## Formation energy, minimum direct gap and lattice parameter a: results for crystals of space group P3m1

Below are 8 crystals of space group P3m1 with their formation energy, minimum direct gap and lattice parameter a. We computed them with revPBE, using VASP 6.6.1.

```
crystal    formation energy (eV/atom)  minimum direct gap (eV)   a (Å)
SiGe                             0.04                     0.20  3.9758
MgZn5S6                         -0.85                     2.13  3.9136
Zn5PbS6                         -0.65                     1.39  3.9308
Zn5CdS6                         -0.71                     1.57  3.9356
GePb2SeS2                       -0.38                     0.67  4.1817
SnPb2SeS2                       -0.47                     0.37  4.2858
Zn5SnS6                         -0.63                     1.03  3.9095
MgPb2SeS2                       -0.73                     0.88  4.1345
```

Crystals with a larger minimum direct gap mostly have a lower formation energy. Compare Zn5PbS6 and MgPb2SeS2. Zn5PbS6 has a larger minimum direct gap (1.39 eV, against 0.88 eV for MgPb2SeS2), but a higher formation energy (-0.65 eV/atom, against -0.73 eV/atom). Of all crystals here, SiGe has the highest formation energy (0.04 eV/atom) and MgZn5S6 the lowest formation energy (-0.85 eV/atom).